Calculations with PBE in the unnamed code provided the density and volume per atom of the 11 crystals that contain palladium collected in the following table. Unlike the other quantities, the mean atomic mass is determined by the formula alone and was not calculated.

| crystal | structure | density (g/cm³) | volume per atom (Å³) | mean atomic mass (u) |
|---|---|---|---|---|
| Nb2Pd3S8 | Pbam | 4.515 | 21.54 | 59 |
| NiPd3PtSi5 | P4mm | 8.557 | 13.85 | 71 |
| CuPd3Sn4 | P-3m1 | 8.748 | 20.35 | 107 |
| Al2Cd3Pd3 | Pmm2 | 8.572 | 17.20 | 89 |
| HfPdSi | Pnma | 10.628 | 16.30 | 104 |
| Pd2TeS3 | P2_1 | 6.340 | 19.06 | 73 |
| Ni6Cu2PdSn3 | P-3m1 | 9.499 | 13.72 | 78 |
| CoPdPtRu | Pmmm | 13.579 | 14.11 | 115 |
| CoPdSi2 | P2_1/m | 6.882 | 13.36 | 55 |
| Fe4Co3Pd | P4/mmm | 8.630 | 12.19 | 63 |
| V3Hg8Pd | P4/mmm | 12.809 | 20.14 | 155 |

The density and the mean atomic mass vary largely in the same direction: a higher density usually coincides with a higher mean atomic mass. Fe4Co3Pd and Pd2TeS3 do not follow the tendency. The density is 8.630 g/cm³ for Fe4Co3Pd and 6.340 g/cm³ for Pd2TeS3, so higher for Fe4Co3Pd, while the mean atomic mass of Fe4Co3Pd (63 u) is lower than that of Pd2TeS3 (73 u). The lower density of Pd2TeS3 compared with Fe4Co3Pd, despite its heavier atoms, follows from its greater volume per atom, 19.06 Å³ as opposed to 12.19 Å³. Density being mean atomic mass over volume per atom, the additional space more than compensates for the greater mass. The highest density in the table belongs to CoPdPtRu, with 13.579 g/cm³. The lowest density is that of Nb2Pd3S8, with 4.515 g/cm³.